We calculated the densities of states near the Fermi level of 19 crystals that contain lead. The method was r2SCAN, and the runs were done in the unnamed code. The mean atomic mass is given by the composition. The calculations do not produce it.

```
crystal,structure,mean atomic mass (u),DOS within 0.2 eV of the Fermi level (states/eV per atom)
La2Pb,P6_3/mmc,161.67,1.627
K2HfPbO4,P-3m1,65.99,0.736
Zr2AlRh4Pb,R-3m,103.53,0.570
HgPbF3,R3c,92.96,0.554
SnPb,R-3m,162.95,0.501
Si3GePb2,F222,95.21,0.445
ZnPb3,Fm-3m,171.74,0.442
Si3Sn2Pb3,P3m1,117.91,0.427
TiMoPb2O6,I4/m,65.42,0.399
ZrNbPb2O6,Fm-3m,69.45,0.393
PbSe,CsCl type,143.09,0.365
Ag2SiPb,P6_3/mmc,112.76,0.316
Si3Sn2Pb3,Pm,117.91,0.248
GePb3C2,P3m1,119.71,0.206
Ag4PbSb2,R-3m,126.03,0.185
Si4Ge2PbC3,P3m1,50.08,0.156
PbSbO3,cubic perovskite,75.39,0.143
SiGePb,C2/m,102.64,0.090
Si5Sn2Pb,Cm,73.13,0.034
```

The density of states near the Fermi level and the mean atomic mass do not track each other here. Knowing one tells you little about the other. Compare Si3GePb2 and ZnPb3. Their density of states near the Fermi level is nearly the same, 0.445 states/eV per atom and 0.442 states/eV per atom. Their mean atomic mass is clearly different, 95.21 u and 171.74 u. In the table, La2Pb has the highest density of states near the Fermi level. That value is 1.627 states/eV per atom. At the other end sits Si5Sn2Pb, with 0.034 states/eV per atom.